### Films with (010) faces: calculated minimum direct gap, electron affinity, surface energy and mean nearest-neighbour distance

For 15 films with (010) faces, we calculated the minimum direct gap, electron affinity, surface energy and mean nearest-neighbour distance with PBE, using Quantum ESPRESSO 7.5, and the results are collected in the table below.

| crystal | crystal structure | film | minimum direct gap (eV) | electron affinity (eV) | surface energy (J/m²) | mean nearest-neighbour distance (Å) |
|---|---|---|---|---|---|---|
| HfGeO4(010) | Cmmm | 13.4 Å | 1.37 | 5.944 | 1.0 | 1.944 |
| SiGeO4(010) | Pc | 21.4 Å | 2.82 | 5.193 | 1.4 | 1.661 |
| NbVO5(010) | Cm | 9.3 Å | 1.86 | 5.002 | 0.5 | 1.744 |
| MgZn2CdO4(010) | Cm | 8.4 Å | 1.33 | 4.477 | 0.9 | 1.976 |
| B4PN3(010) | Cm | 6.8 Å | 1.75 | 4.472 | 1.0 | 1.578 |
| SiO2(010) | Pna2_1 | 7.1 Å | 3.64 | 4.433 | 1.9 | 1.589 |
| BiSb(010) | P2_1/m | 6.7 Å | 0.54 | 4.284 | 0.4 | 2.885 |
| Zn2Cd3Se3S2(010) | Cm | 8.3 Å | 1.63 | 4.214 | 0.3 | 2.428 |
| Ga5AsP4(010) | Cm | 7.9 Å | 1.49 | 4.039 | 0.7 | 2.370 |
| In4SbAsP2(010) | Cm | 8.7 Å | 0.93 | 4.016 | 0.4 | 2.610 |
| ZnBe3O4(010) | Amm2 | 6.8 Å | 0.50 | 3.897 | 2.7 | 1.543 |
| SnPb2S3(010) | P2_1/m | 6.3 Å | 0.82 | 3.815 | 0.4 | 2.625 |
| CsPbI3(010) | Pnma | 9.8 Å | 2.79 | 2.985 | 0.1 | 3.235 |
| CaCl2(010) | Pnnm | 9.7 Å | 5.29 | 2.597 | 0.2 | 2.704 |
| Ba2PdO3(010) | Immm | 4.1 Å | 0.90 | 2.300 | 0.6 | 2.202 |

- The values of the surface energy span from 0.1 J/m², found for CsPbI3(010), to 2.7 J/m², found for ZnBe3O4(010).
- In general, the mean nearest-neighbour distance is smaller where the surface energy is higher, although the trend is not strict.
- Compare MgZn2CdO4(010) with NbVO5(010). The surface energy is higher for MgZn2CdO4(010) (0.9 J/m² against 0.5 J/m²), but the mean nearest-neighbour distance of MgZn2CdO4(010) is larger (1.976 Å against 1.744 Å).
- Averaged over the 7 crystals that contain oxygen, the surface energy is 1.3 J/m², compared with 0.4 J/m² for the remaining ones.